**Calculated work function and density of states near the Fermi level for films with (11-20) faces**

Below are 12 films with (11-20) faces, each with its work function and density of states near the Fermi level as calculated with rev-vdW-DF2 in CP2K 2026.2. The geometries come from an earlier relaxation with PBE, not from the method used for the values.

```
crystal          crystal structure   film  work function (eV)  DOS within 0.2 eV of the Fermi level (states/eV per atom)
Rh(11-20)                      hcp  6.8 Å                 4.5                                                        2.0
TaMoN2(11-20)             P6_3/mmc  7.3 Å                 4.3                                                        0.6
Cd3TeS2(11-20)               P-3m1  6.0 Å                 5.0                                                        0.5
HfNbC2(11-20)                 R-3m  8.0 Å                 3.9                                                        0.3
TaW2N3(11-20)                P-6m2  8.7 Å                 4.7                                                        0.5
Nb2MoCN2(11-20)              P-6m2  7.4 Å                 4.4                                                        0.6
ZrMoN2(11-20)                P-6m2  9.0 Å                 4.0                                                        0.7
CoPtO2(11-20)                 R-3m  7.1 Å                 4.8                                                        0.6
MoP(11-20)                 WC type  8.1 Å                 4.9                                                        1.0
TaWMo(11-20)                  P3m1  4.5 Å                 4.8                                                        1.2
TaSiC2(11-20)                  R3m  4.8 Å                 4.7                                                        0.3
LaY(11-20)                     R3m  3.7 Å                 2.9                                                        2.6
```

Of the crystals here, 3 contain carbon. The density of states near the Fermi level averages 0.4 states/eV per atom among them and 1.1 states/eV per atom among the rest. The density of states near the Fermi level and the work function vary here without any clear connection.